# A table of volume per atom and estimated Vickers hardness for crystals that contain indium

The table lists the volume per atom and estimated Vickers hardness of 11 crystals that contain indium, calculated with LDA in CP2K.

```
crystal	volume per atom (Å³)	estimated Vickers hardness (GPa)
In4SbAs3 (P-43m)	29.1	3.9
InN (wurtzite)	15.3	8.5
In2AsP (P-4m2)	26.2	4.6
AlIn2Sb3 (P3m1)	31.9	3.9
AlIn3P4 (P-4m2)	23.6	5.6
AlInBSb3 (Cc)	25.8	5.5
AlIn2As3 (P3m1)	25.8	4.8
AlGaInP3 (P3m1)	21.5	6.8
Al2InSbAs2 (P3m1)	25.9	4.7
AlGaIn2Sb4 (P-4m2)	30.8	4.1
InN (zinc blende)	15.3	8.4
```

The estimated Vickers hardness and the volume per atom tend to move in opposite directions: a higher estimated Vickers hardness usually goes with a smaller volume per atom. AlGaIn2Sb4 and In4SbAs3 break the pattern. The estimated Vickers hardness is 4.1 GPa for AlGaIn2Sb4 and 3.9 GPa for In4SbAs3, yet the volume per atom of AlGaIn2Sb4, 30.8 Å³, is larger than the 29.1 Å³ of In4SbAs3. Grouping the crystals shows that the 5 which contain antimony reach a mean volume per atom of 28.7 Å³, against 21.3 Å³ for the others.